## Calculated electron affinity and ionisation energy for films with (11-20) faces

The table gives calculated values of the electron affinity and ionisation energy for 15 films with (11-20) faces. The calculations were done in CP2K 2026.2 with PBE. Before these calculations, the crystal structures were relaxed with PBEsol, which is another method.

| crystal | crystal structure | film | electron affinity (eV) | ionisation energy (eV) |
|---|---|---|---|---|
| HfSiC2(11-20) | R3m | 4.9 Å | 3.6 | 3.686 |
| BaSrHgAs2(11-20) | P3m1 | 4.6 Å | 3.1 | 3.900 |
| Pb5SeS4(11-20) | R-3m | 8.4 Å | 3.3 | 4.520 |
| Si2GeC(11-20) | P3m1 | 6.8 Å | 4.4 | 4.522 |
| Ga4InSb5(11-20) | R3m | 6.6 Å | 4.5 | 4.564 |
| GaIn4SbAs4(11-20) | R3m | 6.5 Å | 4.5 | 4.823 |
| Mg3ZnO4(11-20) | R-3m | 6.0 Å | 3.4 | 4.886 |
| Cd2AsBr(11-20) | P3m1 | 8.3 Å | 4.5 | 4.895 |
| Ga3Sb2As(11-20) | P3m1 | 4.2 Å | 3.8 | 4.912 |
| Ga2CO(11-20) | R3m | 4.9 Å | 4.9 | 4.944 |
| ZnGeN2(11-20) | P3m1 | 9.5 Å | 5.0 | 5.085 |
| Al2AsP(11-20) | R3m | 15.8 Å | 4.5 | 5.585 |
| GaAlN2(11-20) | P3m1 | 9.4 Å | 3.4 | 5.779 |
| Zn5Se2S3(11-20) | R3m | 5.8 Å | 3.3 | 5.836 |
| Na2TaNbO6(11-20) | R-3 | 8.2 Å | 4.0 | 6.534 |

Of the crystals in the table, ZnGeN2(11-20) has the largest electron affinity, at 5.0 eV, and BaSrHgAs2(11-20) has the smallest electron affinity, at 3.1 eV. The electron affinity and the ionisation energy do not seem to be related in any clear way for these crystals.